Distance to the site's neighbours and maximum gap near the Fermi level of point defects in crystals that contain sulfur

This table covers 11 point defects in crystals that contain sulfur. The columns give distance to the site's neighbours and maximum gap near the Fermi level, calculated with GFN1-xTB in tblite.

```
crystal    crystal structure                                            defect  mean distance to neighbours (Å)  max. gap near the Fermi level (eV)
WSeS                     R3m                        Cl-doped, cell of 36 atoms                            2.577                               1.141
W3MoSe4S4              P-6m2                         P-doped, cell of 36 atoms                            2.497                               0.965
W4TeS7                  P3m1                        Mo-doped, cell of 36 atoms                            2.440                               0.831
MoSeS                    R3m  11.1% Cl, −3% biaxial strain in the (0001) plane                            2.637                               0.813
WMoSe3S                   Cm                         P-doped, cell of 24 atoms                            2.462                               0.759
Mo2Se3S               Pmn2_1                        As-doped, cell of 24 atoms                            2.617                               0.663
W2SeS3                 P-6m2                        Cl-doped, cell of 36 atoms                            2.644                               0.583
Mo4Se3S5                P3m1                        Ta-doped, cell of 36 atoms                            2.450                               0.487
WS2                 P6_3/mmc   6.25% N, +3% biaxial strain in the (0001) plane                            2.019                               0.381
Mo3SeS5                   Cm                                            10% Cl                            2.819                               0.376
WMoSe2S2               P-6m2                        As-doped, cell of 24 atoms                            2.546                               0.350
```

Sorting by maximum gap near the Fermi level gives no clear order in the distance to the site's neighbours. Mo3SeS5 with 10% Cl has the largest distance to the site's neighbours in the table, 2.819 Å. The smallest distance to the site's neighbours belongs to WS2 with 6.25% N, with 2.019 Å. Split the table by whether the crystals contain tungsten. The 7 that do have a mean distance to the site's neighbours of 2.455 Å. The others have a mean of 2.631 Å.